# Calculated ionisation energy, electron affinity and minimum direct gap of sheets that contain bismuth

The following values of ionisation energy, electron affinity and minimum direct gap for 7 sheets that contain bismuth are calculated, not measured. The calculations used optB88-vdW as implemented in VASP. All structures used here had previously been relaxed with PBE+D3(BJ).

```
crystal,form,ionisation energy (eV),electron affinity (eV),minimum direct gap (eV)
BiIO,2 layers,6.5,4.9,1.89
Bi2Se3,single layer,6.2,5.2,1.32
InBiSe3,2 layers,5.9,5.4,0.52
Ta2GaBiSe8,single layer,5.9,5.4,0.50
Bi2S2O,single layer,5.3,4.3,0.98
Bi2Te3,2 layers,5.2,4.7,0.59
BiSbTe3,2 layers,5.0,4.6,0.49
```

Of the crystals listed, BiIO has the largest minimum direct gap (1.89 eV) and BiSbTe3 the smallest (0.49 eV). As a rule, though not always, a larger minimum direct gap comes with a higher ionisation energy. The tendency does not hold for Bi2Te3 and Ta2GaBiSe8. Although Bi2Te3 has a larger minimum direct gap (0.59 eV, against 0.50 eV for Ta2GaBiSe8), its ionisation energy of 5.2 eV is lower than the 5.9 eV of Ta2GaBiSe8.